# Defect formation energy and outward shift of the neighbours of point defects in crystals that contain titanium

I ran PET-OMat-S calculations in UPET 0.3.1 for 16 point defects in crystals that contain titanium and collected their defect formation energy and outward shift of the neighbours in the table below.

| crystal | crystal structure | defect | defect formation energy (eV) | mean outward shift of neighbours (Å) |
|---|---|---|---|---|
| TiGa5Co | P4/mmm | Co-on-Ga antisite (12-fold site), cell of 28 atoms | −0.85 | −0.072 |
| Zr2HfTi2N5 | C2/m | Hf-on-Zr antisite, cell of 30 atoms | −0.11 | −0.031 |
| ZrTiCrN3 | P3m1 | Ti-on-Zr antisite, cell of 24 atoms | 0.01 | −0.059 |
| ZrTiSeC | R3m | Ti-on-Zr antisite, cell of 28 atoms | 0.39 | −0.049 |
| Ti2AlCu | P4/mmm | Cu-on-Al antisite, cell of 32 atoms | 0.77 | −0.012 |
| YTiGe | P4/nmm | Y-on-Ti antisite, cell of 24 atoms | 0.81 | 0.110 |
| Ti2SiGe | Pmmm | Ti vacancy (site 1 of 2), cell of 31 atoms | 1.88 | −0.060 |
| Ti3TaN4 | P-3m1 | Ta vacancy, cell of 31 atoms | 2.16 | 0.051 |
| TiTaAl2 | P4/mmm | Al vacancy, cell of 31 atoms | 2.65 | −0.022 |
| TiN | NiAs type | N vacancy, cell of 47 atoms | 2.82 | 0.055 |
| Ti3CrN4 | P4/mmm | Cr-on-Ti antisite (site 2 of 2), cell of 32 atoms | 2.84 | −0.018 |
| HfTi3N4 | P4/mmm | N vacancy (next to 1 Hf and 5 Ti), cell of 31 atoms | 2.88 | 0.081 |
| Ti4As3 | I-43d | As vacancy, cell of 27 atoms | 2.88 | 0.063 |
| Hf2TiCN2 | P3m1 | N vacancy (site 1 of 4), cell of 35 atoms | 3.06 | 0.100 |
| SrTiO3 | cubic perovskite | Sr vacancy, cell of 39 atoms | 8.01 | 0.072 |
| HfTi3O8 | Cmmm | Ti vacancy (site 1 of 2), cell of 23 atoms | 14.69 | 0.202 |

The data show a positive link between defect formation energy and outward shift of the neighbours, although some crystals may not follow it. Not every crystal fits. Compared with the Y-on-Ti antisite in YTiGe, the Cr-on-Ti antisite in Ti3CrN4 has a higher defect formation energy (2.84 eV versus 0.81 eV) but a smaller outward shift of the neighbours (−0.018 Å versus 0.110 Å). A further counterexample is the Ti vacancy in Ti2SiGe compared with the Hf-on-Zr antisite in Zr2HfTi2N5. The defect formation energy of the Ti vacancy in Ti2SiGe is higher (1.88 eV vs. −0.11 eV), while its outward shift of the neighbours of −0.060 Å is smaller than the −0.031 Å I computed for the Hf-on-Zr antisite in Zr2HfTi2N5.

For the defects, which are neutral, the energies assume exchange of atoms with the pure elements.